Below are the calculated outward shift of the neighbours and maximum shift of a host atom of 14 point defects in crystals that contain tellurium. The calculations used PET-MAD-S 1.6+D3(BJ) as implemented in UPET.

<table>
<tr><th>crystal</th><th>crystal structure</th><th>defect</th><th>mean outward shift of neighbours (Å)</th><th>max. shift of a host atom (Å)</th></tr>
<tr><td>GaInTeSe</td><td>–</td><td>Ga vacancy, sheet, cell of 35 atoms</td><td>-0.56</td><td>1.83</td></tr>
<tr><td>Zn5CdTe6</td><td>Cm</td><td>Te vacancy (site 5 of 6), cell of 23 atoms</td><td>-0.16</td><td>1.04</td></tr>
<tr><td>Bi2Sb2Te3Se3</td><td>–</td><td>Se-on-Sb antisite (3-fold site), sheet, cell of 20 atoms</td><td>0.29</td><td>0.95</td></tr>
<tr><td>Sc2Sb4Te3Se6</td><td>Cm</td><td>Sc vacancy (next to 6 Se), cell of 29 atoms</td><td>0.17</td><td>0.65</td></tr>
<tr><td>Sb4Te5S</td><td>P1</td><td>Sb vacancy (site 1 of 4), cell of 29 atoms</td><td>0.19</td><td>0.35</td></tr>
<tr><td>Al4TeSe2S</td><td>P3m1</td><td>Se vacancy (site 1 of 2), cell of 31 atoms</td><td>-0.27</td><td>0.28</td></tr>
<tr><td>Bi4Te3Se3</td><td>R3m</td><td>Te vacancy (site 1 of 3), cell of 29 atoms</td><td>-0.17</td><td>0.25</td></tr>
<tr><td>WMoTeSe3</td><td>P3m1</td><td>Te-on-Mo antisite, cell of 24 atoms</td><td>0.15</td><td>0.16</td></tr>
<tr><td>MgGaInTe4</td><td>I-4</td><td>Ga-on-In antisite, cell of 35 atoms</td><td>-0.15</td><td>0.16</td></tr>
<tr><td>GaCuTe2</td><td>I-42d</td><td>Cu vacancy, cell of 31 atoms</td><td>-0.12</td><td>0.13</td></tr>
<tr><td>YTeF</td><td>R-3m</td><td>Y vacancy (next to 6 Te), cell of 23 atoms</td><td>-0.09</td><td>0.10</td></tr>
<tr><td>Mo4Te2Se3S3</td><td>Pm</td><td>Te vacancy (site 2 of 2), cell of 23 atoms</td><td>0.01</td><td>0.09</td></tr>
<tr><td>Ga3InTeSe3</td><td>P1</td><td>Se-on-Te antisite (site 1 of 2), cell of 32 atoms</td><td>-0.05</td><td>0.07</td></tr>
<tr><td>BiSb3Te3Se3</td><td>Pm</td><td>Se-on-Te antisite (next to 2 Bi and 1 Sb), cell of 40 atoms</td><td>-0.02</td><td>0.05</td></tr>
</table>

Among these crystals, the Ga vacancy in GaInTeSe has the largest maximum shift of a host atom, 1.83 Å, and the Se-on-Te antisite in BiSb3Te3Se3 has the smallest, 0.05 Å. Within this set, there is no evident tendency linking outward shift of the neighbours with maximum shift of a host atom.